# Calculated minimum direct gaps for crystals of space group C2/m

The table lists 13 crystals of space group C2/m together with their minimum direct gaps, as calculated with PBE in Quantum ESPRESSO 7.5. For the geometry, we relied on structures relaxed earlier with PBEsol. The mean atomic mass is not a calculated result. It follows directly from the formula.

| crystal | mean atomic mass (u) | minimum direct gap (eV) |
|---|---|---|
| MgZnO2 | 30.4 | 2.5 |
| ScAlBi2O6 | 58.6 | 1.8 |
| Si3SnO8 | 27.6 | 3.4 |
| NbGaO4 | 37.8 | 3.9 |
| TaAlO4 | 45.3 | 4.5 |
| Li5SbO5 | 21.5 | 3.5 |
| Y2Si2O7 | 31.5 | 5.0 |
| Pb7Bi4Se13 | 138.0 | 0.5 |
| Pb5TeSe4 | 147.9 | 0.4 |
| YIn3N4 | 61.2 | 0.6 |
| Sc2AlN3 | 26.5 | 1.3 |
| GeSn3O8 | 46.4 | 1.0 |
| Bi4PIO4 | 105.8 | 0.3 |

None of the other crystals reaches the minimum direct gap of Y2Si2O7, which is 5.0 eV, and none goes below that of Bi4PIO4, which is 0.3 eV. On the whole, the minimum direct gap goes down as the mean atomic mass goes up, although some crystals may not fit the trend. TaAlO4 and Sc2AlN3 go against this. The mean atomic mass of TaAlO4 is higher (45.3 u versus 26.5 u), but its minimum direct gap, 4.5 eV, is larger than the 1.3 eV of Sc2AlN3. If we take only the 9 crystals that contain oxygen, their mean minimum direct gap is 2.9 eV, while the rest of the table averages 0.7 eV.